# Crystals that contain oxygen: net spin moments per atom

Below are 13 crystals that contain oxygen. Their net spin moments per atom come from calculations with r2SCAN+rVV10 in VASP. The relaxation of the structures was done beforehand, with PBEsol. The mean atomic mass is fixed by the formula. The calculations do not change it.

<table>
<tr><th>crystal</th><th>structure</th><th>net moment per atom (μB)</th><th>mean atomic mass (u)</th></tr>
<tr><td>GdO</td><td>zinc blende</td><td>0.00</td><td>87</td></tr>
<tr><td>LaFeBi2O6</td><td>R3</td><td>0.50</td><td>71</td></tr>
<tr><td>ScFeBi2O6</td><td>R3</td><td>0.50</td><td>61</td></tr>
<tr><td>NdGaO3</td><td>R-3c</td><td>0.60</td><td>52</td></tr>
<tr><td>CuRh2O4</td><td>spinel</td><td>0.15</td><td>48</td></tr>
<tr><td>V3WO8</td><td>P2/m</td><td>0.35</td><td>39</td></tr>
<tr><td>SrCaTiRuO6</td><td>Pmmm</td><td>0.09</td><td>37</td></tr>
<tr><td>MnO</td><td>rock salt</td><td>2.49</td><td>35</td></tr>
<tr><td>Li4TaCo3O8</td><td>R-3m</td><td>0.62</td><td>32</td></tr>
<tr><td>Li3Fe3TeO8</td><td>R-3m</td><td>0.87</td><td>30</td></tr>
<tr><td>MnO2</td><td>rutile</td><td>0.00</td><td>29</td></tr>
<tr><td>KLiMn3O6</td><td>C2</td><td>0.45</td><td>28</td></tr>
<tr><td>NaMnO2</td><td>P-1</td><td>0.00</td><td>27</td></tr>
</table>

For these crystals, the mean atomic mass does not follow the net spin moment per atom in any clear way.